## Calculated minimum direct gaps for crystals that contain oxygen

The table lists the minimum direct gaps of 11 crystals that contain oxygen, calculated with PBE in GPAW. The crystal structures were relaxed with PBEsol before these calculations. No calculation is needed for the mean atomic mass, since the formula determines it.

| crystal | mean atomic mass (u) | minimum direct gap (eV) |
|---|---|---|
| Mg6ZnCdO8 (P4/mmm) | 28.2 | 3.32 |
| Mg2ZrTiO6 (P4mm) | 28.4 | 3.20 |
| RbSO2F (P2_1/m) | 33.7 | 4.16 |
| Sc3Zn2Ga3CdO12 (Cm) | 37.1 | 2.26 |
| YNbO4 (I-4m2) | 41.0 | 2.43 |
| MoTe3O12 (Im-3m) | 41.9 | 0.40 |
| BaTi2PbO6 (Fm-3m) | 53.6 | 1.95 |
| SrZr2PbO6 (I-42m) | 57.3 | 3.43 |
| Ta2O5 (Pbam) | 63.1 | 3.00 |
| ZrHfPb2O6 (R3m) | 78.0 | 3.01 |
| HfSnPb2O6 (P4mm) | 80.8 | 2.65 |

The minimum direct gap does not follow the mean atomic mass in any clear way here. The minimum direct gap ranges from 0.40 eV for MoTe3O12 to 4.16 eV for RbSO2F.